The table below lists the calculated Fermi velocity and volume per atom of 17 crystals of space group P-6m2. All values were obtained with PBEsol in GPAW.

| crystal | mean Fermi velocity (×10⁵ m/s) | volume per atom (Å³) |
|---|---|---|
| TiWN2 | 2.461 | 9.6 |
| Ti2SiPb | 2.676 | 19.2 |
| Hf2V | 2.709 | 18.9 |
| Co3Cu | 2.762 | 10.7 |
| Co3Ag | 2.845 | 12.1 |
| BaHgBi | 3.646 | 35.0 |
| AlInP2 | 3.705 | 22.1 |
| VMoN2 | 3.761 | 9.1 |
| ZnCdAsCl | 4.094 | 24.1 |
| CuPt3 | 4.321 | 14.3 |
| Co2SbP | 4.526 | 13.9 |
| TaAlW | 4.895 | 16.6 |
| TiAlW | 5.019 | 15.6 |
| TaInS2 | 5.020 | 20.2 |
| TaPbSe2 | 5.022 | 23.7 |
| Ni2GeP | 5.355 | 12.8 |
| Li2CdSi | 8.005 | 17.7 |

Among these crystals, BaHgBi has the largest volume per atom (35.0 Å³), while VMoN2 has the smallest (9.1 Å³). No clear connection between the volume per atom and the Fermi velocity can be seen in these data. Crystals that contain cobalt, of which there are 3, show a mean volume per atom of 12.2 Å³, while the other crystals average 18.5 Å³.